The values of distance to the site's neighbours and change in volume per atom in the table come from MACE-MPA-0 calculations in MACE on 12 point defects in crystals that contain sulfur.

| crystal | crystal structure | defect | mean distance to neighbours (Å) | change in volume (%) |
|---|---|---|---|---|
| Zr2S | CdI2 type | Te-doped, cell of 27 atoms | 2.7649 | 2.85 |
| Zn5CdSe3S3 | P3m1 | 20% Ga | 2.5145 | 2.35 |
| Cd3SeS2 | P-3m1 | 5.56% Bi | 2.9599 | 1.44 |
| MgCd3S4 | P-43m | Se-doped, cell of 32 atoms | 2.6437 | 0.92 |
| ZnCdSeS | Pmm2 | Mn-doped, +0.75% biaxial strain in the (100) plane, cell of 32 atoms | 2.4795 | 0.41 |
| FeS2 | Pnnm | Co-doped, cell of 24 atoms | 2.2466 | 0.37 |
| Mg4HgS5 | R3m | P-doped, cell of 30 atoms | 2.4532 | 0.26 |
| NbS | WC type | 5.56% Ta | 2.5084 | 0.03 |
| Zn3Cd5Se4S4 | Cm | 10% Ga | 2.3972 | -1.24 |
| In2Ag2Se3S | C2 | Ge-doped, cell of 32 atoms | 2.4304 | -1.33 |
| In5AgS8 | F-43m | 10% Zn | 2.5599 | -1.57 |
| ZnS | zinc blende | 6.25% N | 1.9728 | -2.87 |

Where the change in volume per atom is larger, the distance to the site's neighbours is usually larger too. An exception is Co-doped FeS2, whose change in volume per atom of 0.37 % is larger than that of In5AgS8 with 10% Zn (-1.57 %), while its distance to the site's neighbours, 2.2466 Å, is smaller than that of In5AgS8 with 10% Zn, 2.5599 Å. The change in volume per atom reaches its maximum for Te-doped Zr2S (2.85 %) and its minimum for ZnS with 6.25% N (-2.87 %).